Below are the maximum zone-centre phonon frequency without LO shift, lattice parameter a and formation energy of 6 crystals of space group P-6 that contain tellurium. None of these values is measured: each was calculated with PET-OMat-S, using UPET 0.3.1.

```
crystal    max. phonon at Γ, no LO shift (cm⁻¹)  a (Å)  formation energy (eV/atom)
Ba2MgTe3                                    278  8.493                      -1.172
Ba2CuTe3                                    214  7.927                      -0.867
Ba2FeTe3                                    219  8.291                      -0.776
Ti6FeTeS                                    300  7.061                      -0.582
Hf6FeTeS                                    237  7.604                      -0.497
Ca2Hg2TeC                                   273  7.643                       0.012
```

The lattice parameter a ranges from 7.061 Å for Ti6FeTeS to 8.493 Å for Ba2MgTe3. As the lattice parameter a becomes larger, the formation energy mostly becomes lower, with some exceptions. The trend does not hold everywhere. Compare Ca2Hg2TeC and Ti6FeTeS, with a lattice parameter a of 7.643 Å and 7.061 Å respectively. Although Ca2Hg2TeC has the larger lattice parameter a, its formation energy of 0.012 eV/atom is higher than the -0.582 eV/atom found for Ti6FeTeS. Compare Hf6FeTeS and Ca2Hg2TeC. Their lattice parameters a are close, 7.604 Å and 7.643 Å, yet their formation energies are not: -0.497 eV/atom for Hf6FeTeS against 0.012 eV/atom for Ca2Hg2TeC.